This table presents the Young's modulus and minimum optical phonon frequency of 11 crystals that contain gallium. The values were computed with MACE-MPA-0 using MACE.

```
crystal        structure  Young's modulus (GPa)  min. optical phonon at Γ (cm⁻¹)
Y2Sc2GaN5            R3m                  247.4                               71
Sc2Ga2SiO8          C2/m                  184.8                              -59
MnGaFePt           F-43m                  148.0                              144
Mn2AlGaGe2          P4mm                  133.5                              107
Al5Ga5P2C6          P3m1                  133.2                               39
Ca3GaN3           P4/mmm                   98.9                               90
Al2Ga3Sb3As2          Cm                   70.3                               49
Al3GaIn2Sb6           Cm                   57.2                               39
BaSrGa2As2            Pm                   55.1                               59
EuAl2GaAs           P3m1                   37.3                               74
GaAuAsCl      I2_12_12_1                   26.1                               31
```

Knowing the minimum optical phonon frequency of a crystal in the table gives little indication of its Young's modulus. In the table of phonon frequencies, a negative value denotes an imaginary frequency, which indicates that the structure is not stable in the form given. Not every crystal considered here is necessarily one that can be made, because calculations of this kind do not show this, and some exist only on paper.